A table of films that contain silicon with work function and mean nearest-neighbour distance

We ran PBE+D3(BJ) in CP2K on 9 films that contain silicon. What came out is the work function and mean nearest-neighbour distance you see in the table.

```
crystal           crystal structure                    film  work function (eV)  mean nearest-neighbour distance (Å)
Ba6SiGe3Pb2(010)                  –  8 Å, Pb at the surface                3.03                                 3.04
Ba2SiGe(010)                      –  8 Å, Si at the surface                3.05                                 2.96
Ba6SiGe3As2(010)                  –  8 Å, As at the surface                3.13                                 2.99
Ba6SiGe3Sb2(010)                  –  8 Å, Sb at the surface                3.15                                 3.03
CaSi(001)                      Cmcm                   9.7 Å                3.32                                 2.74
SrSi(100)                      Cmcm                   7.2 Å                3.36                                 2.82
Si2GeC(11-20)                   R3m                   7.0 Å                4.52                                 2.00
SiGeC(010)                     Imm2                   6.8 Å                4.81                                 2.01
CdSiAs2(11-20)                  R3m                   6.1 Å                4.89                                 2.43
```

The mean nearest-neighbour distance runs from 2.00 Å for Si2GeC(11-20) up to 3.04 Å for Ba6SiGe3Pb2(010). Now compare the work function with the mean nearest-neighbour distance. A larger work function mostly comes with a smaller mean nearest-neighbour distance. Here's an exception. The work function of Ba6SiGe3Sb2(010), 3.15 eV, is larger than the 3.05 eV of Ba2SiGe(010). Even so, the mean nearest-neighbour distance of Ba6SiGe3Sb2(010) is larger: 3.03 Å, where Ba2SiGe(010) has 2.96 Å. One more case is CdSiAs2(11-20) against Si2GeC(11-20). The work function goes 4.89 eV for CdSiAs2(11-20) and 4.52 eV for Si2GeC(11-20). The mean nearest-neighbour distance goes 2.43 Å for CdSiAs2(11-20) and 2.00 Å for Si2GeC(11-20). So CdSiAs2(11-20) has the larger work function, but its mean nearest-neighbour distance is larger.